**Overview of shear modulus, bulk modulus and longitudinal speed of sound in crystals of space group R3m that contain cobalt**

UPET 0.3.1 calculations at the PET-OMat-S level provide the shear modulus, bulk modulus and longitudinal speed of sound listed here for 9 crystals of space group R3m that contain cobalt.

```
crystal,shear modulus (GPa),bulk modulus (GPa),longitudinal speed of sound (km/s)
Al5CoNi,33.8,107.4,5.990
TiCoPt3Si10,39.2,131.1,5.172
TiCoPd3Si10,40.7,124.3,5.962
TiCoRu3Si10,47.7,147.9,6.444
TiCoNi3Si10,53.8,137.7,6.818
LiFe3Co3Ge4,69.5,137.8,5.472
AlCoNi2,76.3,162.8,6.013
Co3NiRu,104.2,198.0,5.920
TiNbCo4,104.9,194.7,6.319
```

The table shows a tendency for a higher shear modulus to go along with a higher bulk modulus. One exception is TiCoPd3Si10: its shear modulus is higher than that of TiCoPt3Si10 (40.7 GPa against 39.2 GPa), yet its bulk modulus is lower (124.3 GPa against 131.1 GPa).